Minimum direct gap, electron affinity, mean nearest-neighbour distance and surface energy in a set of films with (10-10) faces

Here I report calculated minimum direct gap, electron affinity, mean nearest-neighbour distance and surface energy for 12 films with (10-10) faces. All values come from PBE calculations carried out in GPAW.

```json
[
  {"crystal": "Sc2AlN3(10-10)", "crystal structure": "P-3m1", "film": "8.1 Å", "minimum direct gap (eV)": 0.850, "electron affinity (eV)": 3.12, "mean nearest-neighbour distance (Å)": 2.0096, "surface energy (J/m²)": 2.93},
  {"crystal": "AlN(10-10)", "crystal structure": "P6_3/mmc", "film": "14.3 Å", "minimum direct gap (eV)": 1.756, "electron affinity (eV)": 2.85, "mean nearest-neighbour distance (Å)": 1.9055, "surface energy (J/m²)": 1.84},
  {"crystal": "CaMgS2(10-10)", "crystal structure": "R-3m", "film": "5.6 Å", "minimum direct gap (eV)": 2.087, "electron affinity (eV)": 2.55, "mean nearest-neighbour distance (Å)": 2.5515, "surface energy (J/m²)": 0.78},
  {"crystal": "AlAs(10-10)", "crystal structure": "wurtzite", "film": "3.5 Å", "minimum direct gap (eV)": 2.381, "electron affinity (eV)": 3.24, "mean nearest-neighbour distance (Å)": 2.4244, "surface energy (J/m²)": 0.52},
  {"crystal": "GaAs(10-10)", "crystal structure": "wurtzite", "film": "14.0 Å", "minimum direct gap (eV)": 0.695, "electron affinity (eV)": 4.20, "mean nearest-neighbour distance (Å)": 2.4698, "surface energy (J/m²)": 0.48},
  {"crystal": "Na2BrCl(10-10)", "crystal structure": "R-3m", "film": "10.8 Å", "minimum direct gap (eV)": 2.930, "electron affinity (eV)": 2.47, "mean nearest-neighbour distance (Å)": 2.7371, "surface energy (J/m²)": 0.40},
  {"crystal": "NaS(10-10)", "crystal structure": "P-62m", "film": "4.4 Å", "minimum direct gap (eV)": 1.599, "electron affinity (eV)": 2.43, "mean nearest-neighbour distance (Å)": 2.4379, "surface energy (J/m²)": 0.38},
  {"crystal": "CdS(10-10)", "crystal structure": "wurtzite", "film": "10.9 Å", "minimum direct gap (eV)": 1.441, "electron affinity (eV)": 4.50, "mean nearest-neighbour distance (Å)": 2.5008, "surface energy (J/m²)": 0.32},
  {"crystal": "CdSe(10-10)", "crystal structure": "wurtzite", "film": "11.4 Å", "minimum direct gap (eV)": 1.127, "electron affinity (eV)": 4.58, "mean nearest-neighbour distance (Å)": 2.6234, "surface energy (J/m²)": 0.24},
  {"crystal": "ZnHgSe2(10-10)", "crystal structure": "P6_3mc", "film": "11.0 Å", "minimum direct gap (eV)": 0.567, "electron affinity (eV)": 4.78, "mean nearest-neighbour distance (Å)": 2.4977, "surface energy (J/m²)": 0.21},
  {"crystal": "Sn2PbS3(10-10)", "crystal structure": "P-3m1", "film": "14.5 Å", "minimum direct gap (eV)": 0.745, "electron affinity (eV)": 4.06, "mean nearest-neighbour distance (Å)": 2.7004, "surface energy (J/m²)": 0.20},
  {"crystal": "HgTe(10-10)", "crystal structure": "P3_221", "film": "10.9 Å", "minimum direct gap (eV)": 0.903, "electron affinity (eV)": 4.21, "mean nearest-neighbour distance (Å)": 2.7533, "surface energy (J/m²)": 0.13}
]
```

I find the largest minimum direct gap for Na2BrCl(10-10) and the smallest for ZnHgSe2(10-10), at 2.930 eV and 0.567 eV respectively. I observe a tendency for the minimum direct gap to decrease as the electron affinity increases, with some exceptions. An exception: AlAs(10-10) has a larger electron affinity than NaS(10-10) (3.24 eV against 2.43 eV), yet its minimum direct gap of 2.381 eV is larger than the 1.599 eV of NaS(10-10). CdS(10-10) and Sc2AlN3(10-10) form a further counterexample. Here CdS(10-10) has the larger electron affinity, 4.50 eV compared with 3.12 eV for Sc2AlN3(10-10), whereas its minimum direct gap, 1.441 eV, is larger than the 0.850 eV found for Sc2AlN3(10-10).